# Calculated bulk modulus, minimum optical phonon frequency and mean nearest-neighbour distance of crystals that contain mercury

Listed below are bulk modulus, minimum optical phonon frequency and mean nearest-neighbour distance of 13 crystals that contain mercury. Every value was calculated with SevenNet-l3i5 using SevenNet 0.13.0.

```json
[
  {"crystal": "ZnHgPb6Te8", "structure": "P2/m", "bulk modulus (GPa)": 21, "min. optical phonon at Γ (cm⁻¹)": -67, "mean nearest-neighbour distance (Å)": 2.997},
  {"crystal": "Zn2CdHg3Te6", "structure": "P3m1", "bulk modulus (GPa)": 36, "min. optical phonon at Γ (cm⁻¹)": 16, "mean nearest-neighbour distance (Å)": 2.786},
  {"crystal": "Hg5Te4Se", "structure": "I-4m2", "bulk modulus (GPa)": 35, "min. optical phonon at Γ (cm⁻¹)": 16, "mean nearest-neighbour distance (Å)": 2.840},
  {"crystal": "Zn4HgTe2Se3", "structure": "R3m", "bulk modulus (GPa)": 47, "min. optical phonon at Γ (cm⁻¹)": 19, "mean nearest-neighbour distance (Å)": 2.557},
  {"crystal": "CdHg4S5", "structure": "Imm2", "bulk modulus (GPa)": 50, "min. optical phonon at Γ (cm⁻¹)": 23, "mean nearest-neighbour distance (Å)": 2.589},
  {"crystal": "Mg2Hg3Se5", "structure": "Imm2", "bulk modulus (GPa)": 42, "min. optical phonon at Γ (cm⁻¹)": 24, "mean nearest-neighbour distance (Å)": 2.645},
  {"crystal": "CuAgHgI4", "structure": "P222", "bulk modulus (GPa)": 13, "min. optical phonon at Γ (cm⁻¹)": 27, "mean nearest-neighbour distance (Å)": 2.704},
  {"crystal": "Cd2HgSe2S", "structure": "I-4m2", "bulk modulus (GPa)": 47, "min. optical phonon at Γ (cm⁻¹)": 29, "mean nearest-neighbour distance (Å)": 2.643},
  {"crystal": "MgHgF4", "structure": "Cmmm", "bulk modulus (GPa)": 74, "min. optical phonon at Γ (cm⁻¹)": 33, "mean nearest-neighbour distance (Å)": 2.076},
  {"crystal": "Cu2HgSnSe4", "structure": "I-4", "bulk modulus (GPa)": 53, "min. optical phonon at Γ (cm⁻¹)": 40, "mean nearest-neighbour distance (Å)": 2.491},
  {"crystal": "BaHgS2", "structure": "R-3m", "bulk modulus (GPa)": 24, "min. optical phonon at Γ (cm⁻¹)": 50, "mean nearest-neighbour distance (Å)": 2.549},
  {"crystal": "Mn2Ni4HgSi", "structure": "R-3m", "bulk modulus (GPa)": 70, "min. optical phonon at Γ (cm⁻¹)": 69, "mean nearest-neighbour distance (Å)": 2.419},
  {"crystal": "MgHgGeSnO6", "structure": "R3", "bulk modulus (GPa)": 127, "min. optical phonon at Γ (cm⁻¹)": 78, "mean nearest-neighbour distance (Å)": 2.006}
]
```

In most cases, the mean nearest-neighbour distance is smaller where the minimum optical phonon frequency is higher. Against the trend, the mean nearest-neighbour distance of CuAgHgI4 (2.704 Å) is larger than that of Zn4HgTe2Se3 (2.557 Å), even though the minimum optical phonon frequency of CuAgHgI4 is higher, 27 cm⁻¹ against 19 cm⁻¹. Looking at the mean nearest-neighbour distance alone, the range runs from 2.006 Å for MgHgGeSnO6 to 2.997 Å for ZnHgPb6Te8. In the phonon table, a negative frequency stands for an imaginary one. Any such entry means that the structure is not stable in this form.